Table of work function and density of states near the Fermi level for films with (100) faces

This table contains 8 films with (100) faces together with their work function and density of states near the Fermi level, each calculated with PBE as implemented in VASP.

| crystal | crystal structure | film | work function (eV) | DOS within 0.2 eV of the Fermi level (states/eV per atom) |
|---|---|---|---|---|
| Sr2Pb3(100) | P4/mbm | 16.9 Å | 3.1 | 0.59 |
| ZrGe(100) | Pnma | 3.5 Å | 3.2 | 0.87 |
| GaSn(100) | I-4m2 | 11.1 Å | 4.1 | 0.52 |
| DyFe2Ge2(100) | I4/mmm | 4.0 Å | 4.1 | 1.78 |
| TiAl2(100) | Cmmm | 5.9 Å | 4.2 | 0.70 |
| TaAl3(100) | – | 8 Å, Al at the surface | 4.4 | 0.52 |
| LiNi2AgP2(100) | – | 8 Å, Ag at the surface | 4.9 | 0.67 |
| Ni4ReMo(100) | C2/m | 11.5 Å | 5.1 | 1.00 |

Sorting the crystals by work function does not produce any clear ordering in density of states near the Fermi level. Of the crystals in the table, Ni4ReMo(100) has the largest work function (5.1 eV) and Sr2Pb3(100) the smallest work function (3.1 eV).